Using VASP 6.6.1 with r2SCAN, we calculated the band gap on the k-point mesh and net spin moment per atom of 10 crystals of four elements. Here are the numbers. The geometries come from an earlier relaxation with PBE+U. Gaps under 0.1 eV are given as zero. Unlike the other columns, the mean atomic mass is simply worked out from the formula.

| crystal | gap on the k-point mesh (eV) | mean atomic mass (u) | net moment per atom (μB) |
|---|---|---|---|
| RbK2FeF6 (P2_1/c) | 2.85 | 33.35 | 0.500 |
| Rb2LiCr3F12 (R-3m) | 2.33 | 31.21 | 0.500 |
| K4MnSi2O7 (P-1) | 1.19 | 27.11 | 0.357 |
| Li4CoRuO6 (C2) | 1.16 | 23.65 | 0.000 |
| Cs2KNi2F9 (P6_3/mmc) | 1.05 | 42.38 | 0.429 |
| Mg2CoBiO6 (Cmcm) | 0.20 | 41.25 | 0.000 |
| VCuBiO4 (P4_322) | 0.11 | 55.35 | 0.143 |
| K4MnCu3F12 (Cmmm) | 0.00 | 31.50 | 0.100 |
| Rb2NiCuF6 (Fm-3m) | 0.00 | 40.72 | 0.100 |
| CrNiAgO4 (P2_1/m) | 0.00 | 40.37 | 0.000 |

There is a tendency for a larger net spin moment per atom to come with a larger band gap on the k-point mesh, with some exceptions. The trend does not hold for VCuBiO4 and Li4CoRuO6. The net spin moment per atom is 0.143 μB for VCuBiO4 and 0.000 μB for Li4CoRuO6, while the band gap on the k-point mesh is 0.11 eV for VCuBiO4, which is smaller than the 1.16 eV of Li4CoRuO6.